The table below lists formation energy and volume per atom for 8 crystals of space group R-3 that contain oxygen, all calculated at the PBE+U level with VASP 6.6.1.

| crystal | formation energy (eV/atom) | volume per atom (Å³) |
|---|---|---|
| BaMn2Bi2O8 | -1.82 | 18.16 |
| BaMn2Sb2O8 | -2.08 | 15.57 |
| BaMn2As2O8 | -2.21 | 14.31 |
| La2MnCdO6 | -2.80 | 13.42 |
| Sr2Al6NiO12 | -2.86 | 13.32 |
| SrV2As2O8 | -2.21 | 13.26 |
| Ba2NiB6O12 | -2.88 | 11.75 |
| NaCr3Al4O12 | -2.60 | 9.42 |

As a rule, a larger volume per atom goes along with a higher formation energy in this table. For La2MnCdO6 and SrV2As2O8, things go the other way: La2MnCdO6 leads in volume per atom with 13.42 Å³ against 13.26 Å³, but its formation energy is lower, at -2.80 eV/atom compared with -2.21 eV/atom. Sr2Al6NiO12 and NaCr3Al4O12 also go against the tendency. Although the volume per atom of Sr2Al6NiO12 is larger (13.32 Å³ against 9.42 Å³), its formation energy of -2.86 eV/atom is lower than the -2.60 eV/atom found for NaCr3Al4O12. The 4 crystals that contain manganese have a mean volume per atom of 15.37 Å³, and the others one of 11.94 Å³. In the series BaMn2As2O8 14.31 Å³, BaMn2Sb2O8 15.57 Å³, BaMn2Bi2O8 18.16 Å³, where one element moves down its group, the volume per atom rises at each step. At 18.16 Å³, the volume per atom of BaMn2Bi2O8 is the largest in the set, while NaCr3Al4O12 comes lowest with 9.42 Å³.